## Calculated band gaps for crystals of space group R3m

This table covers 9 crystals of space group R3m. It shows band gaps. These were computed with PBE+rVV10L, using VASP 6.6.1. The crystal structures were relaxed beforehand with PBE+D3(BJ). Note on the mass column: it is taken from the formula, not from the calculations.

```
crystal    mean atomic mass (u)  band gap (eV)
TaAsBr                    111.9           0.00
WSeS                       98.3           0.82
InSe                       96.9           0.28
GaInTeSe2                  94.0           0.00
Ga2TeSe                    86.5           0.26
InS                        73.4           0.73
KYI2F2                     70.0           0.43
NaYI2F2                    67.3           0.57
Zn2PBr                     60.4           0.00
```

Is mean atomic mass related to band gap in this table? Not in any clear way. Calculations of this kind leave one question open: can all these crystals be made? Some exist only on paper.